### The volume per atom, density, formation energy and Fermi velocity of crystals that contain molybdenum, as calculated

The table lists volume per atom, density, formation energy and Fermi velocity for 11 crystals that contain molybdenum. I calculated every value with PBE, running CP2K.

```
crystal  structure  volume per atom (Å³)  density (g/cm³)  formation energy (eV/atom)  mean Fermi velocity (×10⁵ m/s)
TiMoSi2       Pmmm                 14.44              5.8                      -0.322                            4.78
IrMo       WC type                 15.01             15.9                      -0.177                            5.78
TaWMo2     Heusler                 16.29             14.2                      -0.143                            7.07
TiMo2    CdI2 type                 15.94              8.3                      -0.131                            3.88
TaNbMo2       Pmmm                 16.93             11.4                      -0.090                            6.67
Ti2CoMo       P2/m                 14.56              7.1                      -0.079                            2.92
NbMo3         R-3m                 16.26              9.7                      -0.076                            7.36
MoP      rock salt                 15.19              6.9                      -0.003                            3.69
WMo2        I4/mmm                 15.94             13.0                       0.002                            7.05
ReMo2         Fmmm                 15.57             13.4                       0.075                            6.45
CrMoC2      P4/mmm                  9.74              7.3                       0.096                            4.23
```

Where the Fermi velocity is higher, the volume per atom tends to be larger too. Compare TiMoSi2 with MoP. The Fermi velocity of TiMoSi2 is higher (4.78 ×10⁵ m/s against 3.69 ×10⁵ m/s), and still its volume per atom of 14.44 Å³ is smaller than that of MoP, which is 15.19 Å³. In terms of volume per atom, the range runs from 9.74 Å³ for CrMoC2 up to 16.93 Å³ for TaNbMo2.